### Computed maximum atomic spin moment and Fermi velocity across crystals that contain manganese

The table below lists maximum atomic spin moment and Fermi velocity for 15 crystals that contain manganese, all calculated at the PBEsol level with FLEUR. The crystal structures used here had been relaxed beforehand with PBE.

| crystal | structure | max. spin moment of an atom (μB) | mean Fermi velocity (×10⁵ m/s) |
|---|---|---|---|
| MnCrP2 | P-3m1 | 1.5 | 2.88 |
| Mn2HgGe | Pmmm | 3.0 | 2.84 |
| Mn3Ni | Cu3Au type | 0.0 | 2.60 |
| Mn2NCl | R-3m | 2.6 | 2.53 |
| MnCdO2 | R-3m | 4.3 | 2.39 |
| TiVMnCo | P4mm | 0.7 | 2.21 |
| MnSi | P6_3/mmc | 2.4 | 3.33 |
| MnFeNi | I4mm | 2.2 | 2.26 |
| MnCoPtRu | P4mm | 3.3 | 2.64 |
| MnFeCo2 | Immm | 2.6 | 2.72 |
| Mn2TeO | P3m1 | 4.1 | 2.62 |
| Ti2MnOs | Heusler | 0.7 | 4.21 |
| VMnBi2 | P-3m1 | 3.4 | 2.63 |
| MnAu | CsCl type | 4.0 | 6.38 |
| MnFeNi2 | I-4m2 | 3.2 | 2.85 |

At 4.3 μB, the maximum atomic spin moment of MnCdO2 is the largest in the set, while Mn3Ni comes lowest with 0.0 μB. Across these crystals, maximum atomic spin moment does not follow Fermi velocity in any obvious way. Similar Fermi velocities do not mean similar maximum atomic spin moments, as Mn3Ni and VMnBi2 show with 2.60 ×10⁵ m/s and 2.63 ×10⁵ m/s against 0.0 μB and 3.4 μB.